# Band gap, shear modulus and density across a set of crystals that contain calcium

Here we collect 12 crystals that contain calcium and list their band gap, shear modulus and density. All values were calculated with PBEsol, using the unnamed code.

| crystal | structure | band gap (eV) | shear modulus (GPa) | density (g/cm³) |
|---|---|---|---|---|
| Ca5MgSe6 | Cm | 2.95 | 5.4 | 2.9 |
| CaLi2 | P6_3/mmc | 0.00 | 8.4 | 1.1 |
| Sr3Ca4La | Im-3m | 0.00 | 9.6 | 2.7 |
| SrCa2O3 | Immm | 2.83 | 26.9 | 3.9 |
| CaZn3Ga | I4mm | 0.00 | 27.4 | 5.6 |
| Ca2Mg4Te5S | C2/m | 1.06 | 28.8 | 4.5 |
| Ca3SnSe4 | Pmmm | 1.10 | 31.2 | 4.5 |
| CaRh2O6 | P-31m | 0.00 | 42.3 | 5.1 |
| CaLa2MnO6 | R-3 | 1.81 | 48.7 | 6.1 |
| Ca2Ti2MnO8 | C2/m | 1.83 | 57.0 | 3.9 |
| CaPdBN | P4/nmm | 0.00 | 71.9 | 5.4 |
| BaCaTi2O6 | Fm-3m | 1.85 | 114.9 | 5.1 |

The highest shear modulus in the table belongs to BaCaTi2O6, at 114.9 GPa, and the lowest to Ca5MgSe6, at 5.4 GPa. As a rule, the crystals with a higher shear modulus also have a higher density, though the rule is not strict. Ca2Ti2MnO8 and CaZn3Ga run against this: Ca2Ti2MnO8 has the higher shear modulus (57.0 GPa against 27.4 GPa), yet its density is lower (3.9 g/cm³ against 5.6 g/cm³).